For 8 crystals of space group P-4m2, the effective hole mass, band gap and lattice parameter a are given in the following table. The values were obtained from calculations with optB88-vdW in CP2K.

| crystal | hole mass (mₑ) | band gap (eV) | a (Å) |
|---|---|---|---|
| YGaN2 | 1.51 | 0.4 | 3.5118 |
| AlBP2 | 0.33 | 1.0 | 3.5118 |
| GaAlP2 | 0.28 | 1.6 | 3.9007 |
| AlInP2 | 0.24 | 1.5 | 4.0471 |
| Al6BiSb5 | 0.14 | 1.0 | 4.4369 |
| GaBAs2 | 0.13 | 0.5 | 3.7114 |
| GaAlAs2 | 0.12 | 0.8 | 4.0768 |
| GaAlSb2 | 0.06 | 0.3 | 4.4174 |

A larger lattice parameter a mostly goes with a smaller effective hole mass in this table, but not in every case. An exception to this tendency is formed by AlInP2 and GaBAs2. The lattice parameter a of AlInP2 is larger (4.0471 Å against 3.7114 Å), yet its effective hole mass (0.24 mₑ) is larger than that of GaBAs2 (0.13 mₑ). Another exception is seen when Al6BiSb5 is compared with GaAlAs2. Although the lattice parameter a of Al6BiSb5 is larger (4.4369 Å versus 4.0768 Å), the effective hole mass of Al6BiSb5 is larger, with 0.14 mₑ against 0.12 mₑ. The series GaAlP2 0.28 mₑ, GaAlAs2 0.12 mₑ, GaAlSb2 0.06 mₑ shows what happens when one element is moved down its group of the periodic table: the effective hole mass decreases at every step. Of all crystals in the table, YGaN2 has the largest effective hole mass, 1.51 mₑ, while GaAlSb2 has the smallest effective hole mass, 0.06 mₑ.